## Summary of Fermi velocity and density of states near the Fermi level for crystals of space group P4mm

The following table gives Fermi velocity and density of states near the Fermi level for 19 crystals of space group P4mm. These are calculated values, obtained with FLEUR at the WC level. The crystal structures were relaxed beforehand with PBEsol. Mean atomic mass is included for reference. It is set by the formula and is not a calculated quantity.

```
crystal	mean Fermi velocity (×10⁵ m/s)	DOS within 0.2 eV of the Fermi level (states/eV per atom)	mean atomic mass (u)
Cu2AgPt	8.0	0.346	107.5
AlCu2Ag	11.0	0.266	65.5
PrScZnAg	0.8	3.052	89.8
MnCdFePb	2.7	0.873	107.6
Ti2CuPt	3.5	0.645	88.6
MnFeCoPd	2.9	0.766	69.0
NiCu2Ag	5.1	0.526	73.4
CdFeNiPb	2.8	0.854	108.5
InCoCu2	3.4	0.696	75.2
InFeCuMo	2.9	0.800	82.5
NiIrSiGe	4.8	0.391	87.9
MgZrInRu	4.2	0.518	82.9
AlCoCu2	3.7	0.500	53.3
ZnFeCuMo	3.5	0.612	70.2
CdFePtPb	2.7	0.982	142.6
TiAlNiRu	3.7	0.371	58.7
CoCu2Sn	4.0	0.598	76.2
MnCdCoSi	4.2	0.389	63.6
TiAlNiIr	3.4	0.819	81.4
```

There is a general tendency for the density of states near the Fermi level to be lower where the Fermi velocity is higher. This does not hold for every pair. NiCu2Ag has the higher Fermi velocity (5.1 ×10⁵ m/s against 3.7 ×10⁵ m/s for TiAlNiRu), yet its density of states near the Fermi level is higher: 0.526 states/eV per atom against 0.371 states/eV per atom. PrScZnAg shows the highest density of states near the Fermi level in the table, at 3.052 states/eV per atom, whilst AlCu2Ag shows the lowest, at 0.266 states/eV per atom.

Whether each of these crystals can actually be prepared is not shown by such calculations, and some of them are purely hypothetical.